**Table of longitudinal speed of sound, estimated Vickers hardness and refractive index for crystals of space group I-4m2 that contain phosphorus**

The table below lists longitudinal speed of sound, estimated Vickers hardness and refractive index for 7 crystals of space group I-4m2 that contain phosphorus, calculated with PBE in VASP.

<table>
<tr><th>crystal</th><th>longitudinal speed of sound (km/s)</th><th>estimated Vickers hardness (GPa)</th><th>long-wavelength refractive index</th></tr>
<tr><td>Al3AsP2</td><td>7.02</td><td>6.7</td><td>2.93</td></tr>
<tr><td>AlGa2P3</td><td>6.49</td><td>7.5</td><td>3.12</td></tr>
<tr><td>Al5As2P3</td><td>6.87</td><td>6.7</td><td>2.95</td></tr>
<tr><td>Al2GaAs2P</td><td>5.84</td><td>6.4</td><td>3.21</td></tr>
<tr><td>AlGa4P5</td><td>6.29</td><td>7.6</td><td>3.18</td></tr>
<tr><td>Al3As2P</td><td>6.33</td><td>6.4</td><td>3.01</td></tr>
<tr><td>Al4GaP5</td><td>7.41</td><td>7.2</td><td>2.93</td></tr>
</table>

- Broadly, a higher refractive index comes with a lower longitudinal speed of sound in this table, although the pattern is not strict.
- AlGa2P3 and Al3As2P go against this tendency. AlGa2P3 has the higher refractive index (3.12 against 3.01), yet its longitudinal speed of sound is higher (6.49 km/s against 6.33 km/s).
- For the 4 entries that contain gallium, the mean refractive index is 3.11. The remaining entries give 2.96.